Below are 15 point defects in crystals that contain cadmium with their change in volume per atom and distance to the site's neighbours. All values were calculated with PBEsol using VASP.

| crystal | crystal structure | defect | change in volume (%) | mean distance to neighbours (Å) |
|---|---|---|---|---|
| Cr2CdO4 | spinel | Ga-doped, cell of 28 atoms | -2.15 | 1.9292 |
| Zn2CdO3 | R3 | 4.17% N | -0.27 | 1.9582 |
| MgCdO2 | P-4m2 | In-doped, cell of 32 atoms | 2.15 | 2.0927 |
| Zn3CdHg2S6 | P3m1 | Ga-doped, cell of 36 atoms | 1.38 | 2.3657 |
| AlInCdO4 | R3m | Cl-doped, cell of 28 atoms | 3.95 | 2.4152 |
| Cd2TeSe | R3m | V-doped, cell of 28 atoms | -1.01 | 2.5378 |
| CdHgTeSe | P3m1 | Ga-doped, cell of 36 atoms | -0.27 | 2.5954 |
| CdGeAs2 | Aem2 | 12.5% Sb | 1.72 | 2.6687 |
| Cd2HgTe3 | P3m1 | Se-doped, cell of 24 atoms | -1.49 | 2.6825 |
| CdS | wurtzite | 5.56% Sb | 1.60 | 2.7249 |
| Cd2SeS | R3m | 14.3% Sb | 1.28 | 2.7263 |
| Cd3TeSe2 | P3m1 | 8.33% Sb | 0.92 | 2.7399 |
| CdTe | wurtzite | 12.5% Ga | -0.16 | 2.7800 |
| Mg3CdTe3Se | Pmm2 | In-doped, cell of 32 atoms | 1.44 | 2.8831 |
| CdPbTeSe | R3m | 14.3% Cl | -0.49 | 3.1368 |

In this table, change in volume per atom and distance to the site's neighbours show no clear relation. Distance to the site's neighbours ranges from 1.9292 Å for Ga-doped Cr2CdO4 to 3.1368 Å for CdPbTeSe with 14.3% Cl.